For 13 crystals that contain oxygen, we calculate the band gaps with WC, running the calculations in FLEUR, and collect the results in the table below. All calculations start from crystal structures that PBE has already relaxed. One column, the mean atomic mass, stands apart: the formula determines it, not the calculations.

| crystal | band gap (eV) | mean atomic mass (u) |
|---|---|---|
| LiNbO3 (R-3) | 3.923 | 29.6 |
| MgZnO2 (P-1) | 1.901 | 30.4 |
| TiNbV2O8 (Cmm2) | 0.000 | 30.9 |
| MoSnH2O6 (R-3) | 1.635 | 31.3 |
| LiInO2 (P-6m2) | 0.350 | 38.4 |
| CaRuSO2 (P4/mmm) | 0.000 | 41.0 |
| Sr2VO4 (I4/mmm) | 0.000 | 41.5 |
| SrZrO3 (cubic perovskite) | 3.253 | 45.4 |
| SnO2 (Pa-3) | 0.485 | 50.2 |
| TeO2 (rutile) | 0.000 | 53.2 |
| LaTiTeO2 (P4/mmm) | 0.000 | 69.3 |
| PbZrO3 (cubic perovskite) | 2.235 | 69.3 |
| ScCrAu2O4 (P-3m1) | 0.996 | 69.4 |

We find no obvious pattern linking the mean atomic mass to the band gap across the table. With a mean atomic mass of 30.4 u against 30.9 u, MgZnO2 and TiNbV2O8 look alike, yet their band gaps differ clearly: 1.901 eV for MgZnO2, 0.000 eV for TiNbV2O8.

As a rule, band gaps calculated with WC fall below measured band gaps. Whether every one of these crystals can be made is a question such calculations leave open. Some exist only on paper.